For 8 films that contain nitrogen we calculated the density of states near the Fermi level and work function with WC in SIESTA 5.4.2, and the table collects the results. The crystal structures were relaxed beforehand with r2SCAN, and these calculations start from those structures.

| crystal | crystal structure | film | DOS within 0.2 eV of the Fermi level (states/eV per atom) | work function (eV) |
|---|---|---|---|---|
| Ta3CN2(010) | Amm2 | 9.0 Å | 0.5 | 4.3 |
| Ca2N(11-20) | R-3m | 8.9 Å | 0.3 | 1.2 |
| NbN(10-10) | NiAs type | 7.5 Å | 0.5 | 3.9 |
| HfTiN2(010) | Pmmn | 6.6 Å | 0.4 | 2.3 |
| Nb2Cr2CN(110) | P4mm | 8.6 Å | 0.6 | 4.0 |
| ZrTiNbN3(010) | Imm2 | 8.8 Å | 0.5 | 2.6 |
| V3GeN(110) | Cmcm | 11.5 Å | 0.8 | 3.4 |
| Ti3N2(0001) | R-3c | 4.8 Å | 1.0 | 4.4 |

The density of states near the Fermi level is highest for Ti3N2(0001) (1.0 states/eV per atom) and lowest for Ca2N(11-20) (0.3 states/eV per atom). As a rough pattern, crystals with a larger work function also tend to have a higher density of states near the Fermi level, though not every pair follows it. Not every pair fits. For Ta3CN2(010) the work function is 4.3 eV and for V3GeN(110) it is 3.4 eV, so Ta3CN2(010) is ahead there. Its density of states near the Fermi level, however, is lower: 0.5 states/eV per atom for Ta3CN2(010), 0.8 states/eV per atom for V3GeN(110).